Mean nearest-neighbour distance and formation energy of crystals that contain indium

We calculated the mean nearest-neighbour distance and formation energy of 10 crystals that contain indium with LDA, using SIESTA 5.4.2. The results are collected in the table.

```json
[
  {"crystal": "GaInN2", "structure": "R-3m", "mean nearest-neighbour distance (Å)": 2.1765, "formation energy (eV/atom)": -0.335},
  {"crystal": "In7P6N", "structure": "Imm2", "mean nearest-neighbour distance (Å)": 2.4272, "formation energy (eV/atom)": -0.171},
  {"crystal": "GaInSbP", "structure": "Pmc2_1", "mean nearest-neighbour distance (Å)": 2.4689, "formation energy (eV/atom)": -0.172},
  {"crystal": "InCo3Au3Sn", "structure": "Pmm2", "mean nearest-neighbour distance (Å)": 2.4935, "formation energy (eV/atom)": 0.365},
  {"crystal": "Ga2InSbAs2", "structure": "P3m1", "mean nearest-neighbour distance (Å)": 2.5300, "formation energy (eV/atom)": -0.155},
  {"crystal": "Al2In4Sb3P3", "structure": "Cm", "mean nearest-neighbour distance (Å)": 2.5523, "formation energy (eV/atom)": -0.168},
  {"crystal": "AlIn3Sb2As2", "structure": "C2", "mean nearest-neighbour distance (Å)": 2.5755, "formation energy (eV/atom)": -0.184},
  {"crystal": "InAg3Se2", "structure": "Pmmm", "mean nearest-neighbour distance (Å)": 2.6371, "formation energy (eV/atom)": 0.323},
  {"crystal": "AlIn4Sb3As2", "structure": "R3m", "mean nearest-neighbour distance (Å)": 2.6658, "formation energy (eV/atom)": -0.145},
  {"crystal": "In2Te3", "structure": "R-3m", "mean nearest-neighbour distance (Å)": 2.9264, "formation energy (eV/atom)": -0.279}
]
```

InCo3Au3Sn came out with the highest formation energy, 0.365 eV/atom, while GaInN2 had the lowest formation energy, -0.335 eV/atom. We found no clear connection between the mean nearest-neighbour distance and the formation energy of these crystals. GaInSbP and InCo3Au3Sn were close in mean nearest-neighbour distance, at 2.4689 Å and 2.4935 Å, yet far apart in formation energy, at -0.172 eV/atom and 0.365 eV/atom.